**Computed mean nearest-neighbour distance and entropy at 298 K across crystals that contain thallium**

Below are 13 crystals that contain thallium with their mean nearest-neighbour distance and entropy at 298 K, as calculated using VASP 6.6.1 with PBEsol.

| crystal | mean nearest-neighbour distance (Å) | entropy at 298 K (J/(K·mol of atoms)) |
|---|---|---|
| LaTl3 (Cu3Au type) | 3.3891 | 54.3 |
| CaTl3 (Cu3Au type) | 3.3704 | 54.9 |
| TlHg (CsCl type) | 3.2484 | 67.5 |
| Tl2Bi2Te3Se (Cm) | 3.0891 | 53.8 |
| TlBiTeSe (C2/m) | 3.0556 | 53.0 |
| Y3Zn2Tl (P-3m1) | 3.0244 | 44.5 |
| Y2Tl2Te3S (Cm) | 2.9863 | 47.3 |
| LiTl (CsCl type) | 2.9603 | 41.3 |
| Li2MgTl (Heusler) | 2.8873 | 33.0 |
| LiTlGe (half-Heusler) | 2.7825 | 39.1 |
| TlCu2Se2 (I4/mmm) | 2.6172 | 45.5 |
| TlCu2S2 (I4/mmm) | 2.5075 | 40.6 |
| TlNi2S2 (I4/mmm) | 2.4259 | 39.5 |

- At the top of the entropy at 298 K range sits TlHg with 67.5 J/(K·mol of atoms). At the bottom is Li2MgTl with 33.0 J/(K·mol of atoms).
- As a general tendency, a higher entropy at 298 K goes with a larger mean nearest-neighbour distance in this table.
- One exception: TlCu2S2 has the higher entropy at 298 K (40.6 J/(K·mol of atoms) against 33.0 J/(K·mol of atoms) for Li2MgTl), yet its mean nearest-neighbour distance (2.5075 Å) is smaller than that of Li2MgTl (2.8873 Å).
- The same break in the pattern appears for TlHg and LaTl3. TlHg's entropy at 298 K is higher, at 67.5 J/(K·mol of atoms) against 54.3 J/(K·mol of atoms), whereas TlHg's mean nearest-neighbour distance is smaller, at 3.2484 Å against 3.3891 Å.
- For the 3 entries that contain lithium, the mean entropy at 298 K comes to 37.8 J/(K·mol of atoms). For the rest it is 50.1 J/(K·mol of atoms).